What follows is a table of 18 crystals of space group Cmcm together with their maximum atomic spin moment and band gap on the k-point mesh. The values are not measured but calculated, using PBE+U as implemented in VASP 6.6.1. Gaps under 0.1 eV are given as zero.

```
crystal      max. spin moment of an atom (μB)  gap on the k-point mesh (eV)
Na3VCuO4                                  0.5                           0.7
CsNaVO3                                   1.1                           2.3
V2RhO5                                    1.7                           0.0
Na2NiRe2O7                                1.7                           0.0
NaVSiO4                                   1.9                           2.2
Na4CrPdO5                                 2.1                           0.9
Sr3CoMo2O9                                2.7                           1.5
MnCo2BiO6                                 2.7                           1.0
CsHfCoF7                                  2.8                           3.2
Cs3Fe2O4                                  3.7                           0.8
KVFeO4                                    3.7                           3.1
FeWO3F2                                   3.8                           3.0
Mn2SnO5                                   3.9                           0.9
KZrMnF7                                   4.7                           4.6
EuMn2SiC                                  6.6                           0.0
CsGd2Ag3Te5                               6.9                           1.0
Gd3Al2Ge2                                 7.0                           0.0
Gd3Mn2Ge3                                 7.0                           0.0
```

In this table the band gap on the k-point mesh does not follow the maximum atomic spin moment in any evident manner. A mean maximum atomic spin moment of 7.0 μB is found for the 3 crystals that contain gadolinium, and of 2.9 μB for the rest.